### Effective electron mass and minimum direct gap of crystals that contain strontium

The table holds 6 crystals that contain strontium. It lists their effective electron mass and minimum direct gap. VASP was used to compute these with TPSS. The geometry of each crystal was first relaxed with PBE. The mean atomic mass is a property of the formula. The calculations do not produce it.

```
crystal	mean atomic mass (u)	electron mass (mₑ)	minimum direct gap (eV)
Sr2HfSnO6 (C2/m)	56.8	0.38	4.09
SrHfAl2O6 (R32)	41.6	0.61	3.80
SrZrO3 (cubic perovskite)	45.4	0.50	3.78
Sr2ZrSnO6 (P4/mbm)	48.1	0.37	2.87
SrCaSn2O6 (P4/mmm)	46.1	0.20	1.44
SrAl2SnO6 (R32)	35.6	0.25	0.77
```

Crystals with a larger minimum direct gap mostly have a larger effective electron mass as well. This is a tendency, not a strict rule. Sr2HfSnO6 and SrHfAl2O6 go against this tendency. Sr2HfSnO6 has the larger minimum direct gap, 4.09 eV against 3.80 eV. Yet its effective electron mass is smaller, 0.38 mₑ against 0.61 mₑ. The largest minimum direct gap belongs to Sr2HfSnO6, with 4.09 eV. The smallest belongs to SrAl2SnO6, with 0.77 eV. Not all of these crystals are known to be makeable. Calculations like these cannot decide that. Some exist only on paper.